**Screening results: change in volume per atom, distance to the site's neighbours and substitution energy for gallium-doped crystals that contain tellurium**

The table below lists the change in volume per atom, distance to the site's neighbours and substitution energy of 8 gallium-doped crystals that contain tellurium, all calculated with rVV10 in the unnamed plane-wave code.

```
crystal	crystal structure	defect	change in volume (%)	mean distance to neighbours (Å)	substitution energy (eV)
HgSnTeSe	Pm	Ga-doped, −1.6% biaxial strain in the (100) plane, cell of 32 atoms	-0.78	2.993	-0.499
Sc2Ge2Te5	P-3m1	Ga-doped, cell of 36 atoms	-0.22	3.063	-0.243
GeSb2Te3S	R3m	Ga-doped, cell of 28 atoms	-0.29	2.823	-0.048
Sb2Te3	R-3m	Ga-doped, cell of 35 atoms	-1.11	3.041	0.084
CdSnTeSe	R3m	Ga-doped, cell of 28 atoms	-1.17	3.109	0.197
In3Te4	R-3m	Ga-doped, cell of 28 atoms	-1.02	3.047	0.226
SnSb2Te4	R-3m	Ga-doped, cell of 28 atoms	-1.64	3.140	0.231
TiTe2	CdI2 type	Ga-doped, cell of 27 atoms	1.25	2.880	2.047
```

Ga-doped TiTe2 stands out with the largest change in volume per atom in the table (1.25 %), and Ga-doped SnSb2Te4 has the smallest change in volume per atom (−1.64 %). Sorting the table by distance to the site's neighbours shows that the change in volume per atom mostly goes the other way, so a larger distance to the site's neighbours tends to go with a smaller change in volume per atom. An exception to this trend shows up with Ga-doped Sc2Ge2Te5 and Ga-doped HgSnTeSe. Although Ga-doped Sc2Ge2Te5 has the larger distance to the site's neighbours of the two (3.063 Å against 2.993 Å), its change in volume per atom is larger, at −0.22 % against −0.78 %. The 3 crystals that contain tin have a mean change in volume per atom of −1.20 %, compared with −0.28 % for the rest. Each defect is neutral, and any atom added or removed is exchanged with its pure element.